## Elastic constant C33, longitudinal speed of sound, Young's modulus and elastic constant C44 of crystals of three elements

Below are the elastic constant C33, longitudinal speed of sound, Young's modulus and elastic constant C44 of 12 crystals of three elements. All values were calculated with PET-OMAD-S using UPET.

```
crystal	structure	C33 (GPa)	longitudinal speed of sound (km/s)	Young's modulus (GPa)	C44 (GPa)
CsKS2	P-62m	25.63	3.2	23.68	14
NaPt2S3	R-3m	36.41	2.9	43.33	9
In2BiAs	I-42d	55.40	3.2	47.16	25
Y2CdS4	I-42d	96.94	4.2	63.62	26
SrCu2Se2	I4/mmm	111.93	3.9	64.33	16
AgPtBi2	P-3m1	124.20	3.0	65.15	26
Al3As2P	P3m1	138.30	6.1	95.76	33
BeSnP2	I-42d	119.23	5.8	110.81	56
Al6P5N	P31m	187.27	7.8	111.03	33
ScPO4	I4_1/amd	392.15	8.5	213.38	96
GaAl3N4	P-4m2	274.74	9.2	278.35	158
Hf3CN2	P6_322	477.28	5.5	356.12	121
```

- On the whole, the Young's modulus follows the elastic constant C33 upward, although some crystals may not fit the trend.
- A case that breaks the pattern is AgPtBi2 next to BeSnP2. Its elastic constant C33 is higher, 124.20 GPa compared with 119.23 GPa, and still its Young's modulus is lower, 65.15 GPa compared with 110.81 GPa.
- The Young's modulus is highest for Hf3CN2 and lowest for CsKS2, with values of 356.12 GPa and 23.68 GPa.